Table of electron affinity, minimum direct gap and ionisation energy for films with (11-20) faces

Each of the 10 films with (11-20) faces in the table has its electron affinity, minimum direct gap and ionisation energy from a calculation with r2SCAN+rVV10, run in VASP. Before these calculations, all structures were relaxed with a different method, r2SCAN.

```
crystal	crystal structure	film	electron affinity (eV)	minimum direct gap (eV)	ionisation energy (eV)
AlBSbN(11-20)	P3m1	6.8 Å	3.95	0.59	4.544
SiGe2C(11-20)	P3m1	7.1 Å	4.57	0.68	4.840
GaAlAs2(11-20)	R3m	6.0 Å	4.90	0.71	5.478
Na2PdC2(11-20)	P-3m1	8.9 Å	2.97	0.82	3.783
InBP2(11-20)	R3m	3.6 Å	4.13	1.43	5.542
Ca3SeS2(11-20)	P-6m2	6.0 Å	2.41	2.22	4.556
GaBN2(11-20)	P3m1	8.6 Å	2.97	2.42	5.393
MgZnO2(11-20)	P3m1	4.9 Å	3.17	2.68	5.842
MgSiN2(11-20)	R-3m	5.7 Å	2.20	2.68	4.876
MgTe(11-20)	wurtzite	6.8 Å	2.82	3.27	6.051
```

The minimum direct gap ranges from 0.59 eV for AlBSbN(11-20) to 3.27 eV for MgTe(11-20). There is a tendency for the minimum direct gap to be smaller in crystals whose electron affinity is larger. Compare MgZnO2(11-20) with Ca3SeS2(11-20): a larger electron affinity for MgZnO2(11-20) (3.17 eV against 2.41 eV) comes with a larger minimum direct gap (2.68 eV against 2.22 eV). Among the 3 crystals that contain magnesium, the mean minimum direct gap is 2.88 eV. The other crystals give a mean of 1.27 eV.